Crystals of two elements: volume per atom and elastic constant C33

Below you will find 20 crystals of two elements, each with its volume per atom and elastic constant C33 as calculated in UPET with PET-MAD-S 1.6.

\begin{tabular}{lrr}
\hline
crystal & volume per atom (Å³) & C33 (GPa) \\
\hline
TaN (P-62m) & 11.5 & 624 \\
TaW6 (I4/mmm) & 16.2 & 359 \\
Zn2C (P4\_2/mnm) & 12.4 & 282 \\
GeO2 (rutile) & 9.3 & 560 \\
PtGe4 (P4/nbm) & 17.9 & 113 \\
TaAs2 (I4/mmm) & 16.7 & 254 \\
V4Ag5 (I4/mmm) & 15.8 & 165 \\
CuSn (NiAs type) & 18.8 & 120 \\
Ta3C2 (P6\_3/mmc) & 13.3 & 456 \\
NbP (WC type) & 16.0 & 345 \\
SiC (R-3m) & 10.8 & 497 \\
InAs (wurtzite) & 28.4 & 112 \\
YHf2 (R-3m) & 25.1 & 135 \\
ZnPt (P4/mmm) & 14.2 & 189 \\
In2Ag3 (R-3m) & 19.9 & 108 \\
TaN (NiAs type) & 10.6 & 616 \\
SnC (P6\_3mc) & 16.1 & 292 \\
Si5Sn3 (P3m1) & 25.4 & 143 \\
SiGe3 (P-4m2) & 22.1 & 111 \\
GaPb4 (I4/mmm) & 29.0 & 52 \\
\hline
\end{tabular}

- The elastic constant C33 is highest for TaN (P-62m) (624 GPa) and lowest for GaPb4 (52 GPa).
- There is a tendency for a higher elastic constant C33 to go with a smaller volume per atom. It is a tendency, not a strict rule.
- The tendency does not hold for TaW6 and ZnPt. Although TaW6 has a higher elastic constant C33 (359 GPa against 189 GPa), its volume per atom (16.2 Å³) is larger than that of ZnPt (14.2 Å³).
- Averaged over the 5 crystals that contain tantalum, the elastic constant C33 is 462 GPa. For the remaining crystals the mean is 215 GPa.
- The elastic constant C33 is almost identical for PtGe4 and InAs, at 113 GPa and 112 GPa. Their volume per atom is not: 17.9 Å³ for PtGe4 and 28.4 Å³ for InAs.